# Table of mean nearest-neighbour distance and density of states near the Fermi level for crystals of space group C2/m

This table records the mean nearest-neighbour distance and density of states near the Fermi level calculated for 8 crystals of space group C2/m. SIESTA was used with vdW-DF-cx throughout. The mean atomic mass was obtained from the formula of each crystal, not from the calculations.

```
crystal    mean nearest-neighbour distance (Å)  mean atomic mass (u)  DOS within 0.2 eV of the Fermi level (states/eV per atom)
NbPt2Te6                                  2.74                138.74                                                      0.748
NbPt2Se6                                  2.56                106.32                                                      0.607
Al3Cu3Ir2                                 2.47                 82.00                                                      0.326
NbPt2S6                                   2.42                 75.05                                                      0.572
HfSnS4                                    2.57                 70.91                                                      0.120
MoP2                                      2.40                 52.63                                                      0.235
NbSbCl8                                   2.43                 49.83                                                      0.183
GeSiC2                                    1.78                 31.18                                                      0.239
```

In most cases, a higher mean atomic mass went with a higher density of states near the Fermi level. HfSnS4 and GeSiC2 went against this. With a mean atomic mass of 70.91 u, HfSnS4 exceeded GeSiC2, at 31.18 u, yet the density of states near the Fermi level of HfSnS4 was 0.120 states/eV per atom and thus lower than the 0.239 states/eV per atom of GeSiC2.